I ran PW91 calculations in SIESTA for 10 films with (11-20) faces, and the table collects their work function, density of states near the Fermi level and mean nearest-neighbour distance.

```
crystal          crystal structure                     film  work function (eV)  DOS within 0.2 eV of the Fermi level (states/eV per atom)  mean nearest-neighbour distance (Å)
Ti4PdSi(11-20)               P-6m2                    4.5 Å                3.54                                                        1.9                               2.6120
Lu2Mg3Sc(11-20)                  –  10 Å, Sc at the surface                2.56                                                        1.6                               3.1795
Ti(11-20)                   P6/mmm                   11.3 Å                3.75                                                        1.5                               2.6731
Lu2YMg3(11-20)                   –   10 Å, Y at the surface                2.42                                                        1.5                               3.2263
IrRu(11-20)                   R-3m                    6.8 Å                4.30                                                        1.4                               2.5974
LuMg(11-20)                      –  10 Å, Lu at the surface                2.63                                                        1.4                               3.2248
CoCu(11-20)                WC type                    7.4 Å                4.09                                                        1.1                               2.3862
NiAs(11-20)                      –   7 Å, Ni at the surface                4.74                                                        0.6                               2.3583
Zr2CN(11-20)                  R-3m                    9.8 Å                2.69                                                        0.4                               2.2346
SiGe2Pb3(11-20)               P3m1                    6.8 Å                4.07                                                        0.4                               2.7312
```

Where the work function is larger, the mean nearest-neighbour distance is usually smaller. One case against the trend: for IrRu(11-20) the work function is 4.30 eV and the mean nearest-neighbour distance is 2.5974 Å, for Zr2CN(11-20) the work function is 2.69 eV and the mean nearest-neighbour distance is 2.2346 Å. The larger work function here comes with the larger mean nearest-neighbour distance. Mean work function: 2.54 eV for the 3 crystals that contain lutetium, 3.88 eV for all others. Work function ranges from 2.42 eV for Lu2YMg3(11-20) up to 4.74 eV for NiAs(11-20).